Hafnium-doped crystals: change in volume per atom and distance to the site's neighbours

Listed below are 10 hafnium-doped crystals with their change in volume per atom and distance to the site's neighbours. These are calculated values, obtained with r2SCAN in VASP 6.6.1.

```
crystal	crystal structure	defect	change in volume (%)	mean distance to neighbours (Å)
Ba5Ga5Sn	P-6m2	Hf-doped, cell of 33 atoms	-3.405	3.3580
CaPd2Ge2	I4/mmm	Hf-doped, cell of 25 atoms	-2.569	3.2447
Ta2NbIr	Heusler	Hf-doped, cell of 32 atoms	0.357	2.8189
NbP	I4_1md	Hf-doped, cell of 36 atoms	0.705	2.5822
TaP	I4_1md	Hf-doped, cell of 36 atoms	0.606	2.5701
TiCrB4	P6/mmm	Hf-doped, cell of 24 atoms	2.309	2.4213
Ta2NbN3	R32	Hf-doped, cell of 24 atoms	0.643	2.2559
TaNbVN3	P3m1	Hf-doped, cell of 24 atoms	0.711	2.2391
ScNbSi2O8	I-4m2	Hf-doped, cell of 48 atoms	0.996	2.1844
WO3	P-42_1m	Hf-doped, cell of 32 atoms	2.274	2.0348
```

At 3.3580 Å, the distance to the site's neighbours of Hf-doped Ba5Ga5Sn is the largest in the table. That of Hf-doped WO3, at 2.0348 Å, is the smallest. Crystals with a larger change in volume per atom tend, on the whole, to have a smaller distance to the site's neighbours. This does not hold for Hf-doped TiCrB4 and Hf-doped TaNbVN3. The change in volume per atom of Hf-doped TiCrB4 is larger, at 2.309 % against 0.711 %, but its distance to the site's neighbours is larger, at 2.4213 Å against 2.2391 Å.